This table gathers calculated minimum optical phonon frequency, maximum zone-centre phonon frequency without LO shift and volume per atom for 11 crystals of space group P4mm. The calculations were done in SevenNet with SevenNet-l3i5. The mean atomic mass in the table is not a result of the calculations. It follows directly from the formula.

```
crystal      min. optical phonon at Γ (cm⁻¹)  max. phonon at Γ, no LO shift (cm⁻¹)  volume per atom (Å³)  mean atomic mass (u)
LaCeTa2Se2                              28.3                                   180                26.099                 133.1
WMoO6                                 −106.1                                   979                14.546                  47.0
NaNbSb2O6                             −155.5                                   848                15.915                  45.5
Mn3GaCo3Pb                              92.1                                   276                13.261                  77.3
SrTi2SnO6                              −77.5                                   838                13.612                  39.8
Sr2Au2SeSF2                            −94.6                                   282                19.825                  89.8
ZrTiSn2O6                              −91.2                                   780                14.426                  47.3
TaNb2VO10                             −192.6                                   973                18.627                  41.3
SrZrNi4Si4                              85.1                                   405                14.847                  52.6
CaNb2PbO6                              −85.6                                   636                13.536                  52.9
IrRuSiGe                               −39.1                                   330                13.925                  98.5
```

Crystals with a higher minimum optical phonon frequency mostly have a lower maximum zone-centre phonon frequency without LO shift. The tendency does not hold everywhere. Compare SrTi2SnO6 and Sr2Au2SeSF2: the minimum optical phonon frequency is −77.5 cm⁻¹ for SrTi2SnO6 and −94.6 cm⁻¹ for Sr2Au2SeSF2, while the maximum zone-centre phonon frequency without LO shift is 838 cm⁻¹ for SrTi2SnO6 and 282 cm⁻¹ for Sr2Au2SeSF2, so the maximum zone-centre phonon frequency without LO shift of SrTi2SnO6 is higher.

The table uses negative numbers for imaginary phonon frequencies. So wherever a negative frequency shows up, we can conclude that the structure is not stable in this form.